# A look at elastic constant C12, transverse speed of sound and lattice parameter a in crystals with the cubic perovskite structure

Here are 17 crystals with the cubic perovskite structure, with their elastic constant C12, transverse speed of sound and lattice parameter a as calculated with MACE-MPA-0 using MACE.

| crystal | C12 (GPa) | transverse speed of sound (km/s) | a (Å) |
|---|---|---|---|
| CsPbBr3 | 9 | 1.341 | 6.0128 |
| CsPbCl3 | 9 | 1.591 | 5.7518 |
| SrHfSe3 | 36 | 2.112 | 5.1950 |
| SrHfS3 | 38 | 2.764 | 4.9652 |
| MnTlF3 | 42 | 2.017 | 4.3251 |
| CdPbO3 | 42 | 1.926 | 4.1947 |
| HfPbO3 | 99 | 2.939 | 4.1580 |
| RbNbO3 | 80 | 4.418 | 4.1017 |
| CaSnO3 | 80 | 4.035 | 4.0676 |
| KTaO3 | 75 | 4.061 | 4.0305 |
| CaTaO3 | 100 | 2.873 | 4.0204 |
| PbTiO3 | 121 | 3.335 | 3.9750 |
| TiGeO3 | 100 | 3.551 | 3.8898 |
| YGaO3 | 124 | 3.925 | 3.8414 |
| AlSbO3 | 140 | 3.914 | 3.7941 |
| SrSiO3 | 150 | 5.209 | 3.6924 |
| AlRuO3 | 122 | 3.721 | 3.6586 |

Where the transverse speed of sound is higher, the lattice parameter a is mostly smaller. Not every pair fits. With a transverse speed of sound of 4.418 km/s, RbNbO3 is ahead of TiGeO3 at 3.551 km/s, but its lattice parameter a of 4.1017 Å is larger than the 3.8898 Å of TiGeO3.